Calculated density of states near the Fermi level, degree of spin polarisation near the Fermi level and net spin moment per atom for crystals of space group P-6m2

Listed below are the density of states near the Fermi level, degree of spin polarisation near the Fermi level and net spin moment per atom of 8 crystals of space group P-6m2, as calculated with PBE in VASP 6.6.1. The structures used here come from an earlier relaxation with PBEsol. No calculation is involved in the mean atomic mass. It is fixed by the formula.

```
crystal     DOS within 0.2 eV of the Fermi level (states/eV per atom)  degree of spin polarisation (%)  net moment per atom (μB)  mean atomic mass (u)
Y2CrCoO6                                                         0.62                                5                       0.5                 38.47
FeSbTe2S2                                                        0.64                               12                       0.2                 82.82
Sc2MnSiN4                                                        0.25                               39                       0.5                 28.62
Co4GeSn                                                          1.30                               45                       0.3                 71.18
ZnCo3NiCu3                                                       0.81                               54                       0.6                 61.44
Co3NiCu3Hg                                                       0.88                               58                       0.6                 78.34
Co3NiCu3Ag                                                       0.84                               63                       0.7                 66.75
Y2MnCoO6                                                         0.42                               70                       0.6                 38.77
```

Looking at the net spin moment per atom column, the values range from 0.2 μB for FeSbTe2S2 up to 0.7 μB for Co3NiCu3Ag. In most cases, the crystal with the higher degree of spin polarisation near the Fermi level also has the larger net spin moment per atom. An exception: Co4GeSn has a degree of spin polarisation near the Fermi level of 45 % and Y2CrCoO6 one of 5 %, so the degree of spin polarisation near the Fermi level of Co4GeSn is higher. Even so, the net spin moment per atom of Co4GeSn (0.3 μB) is smaller than that of Y2CrCoO6 (0.5 μB). Averaged over the 3 crystals that contain copper, the net spin moment per atom is 0.6 μB. For the remaining crystals the mean is 0.4 μB. Keep in mind that calculations like these don't show whether all of these crystals can actually be made. Some of them exist only on paper.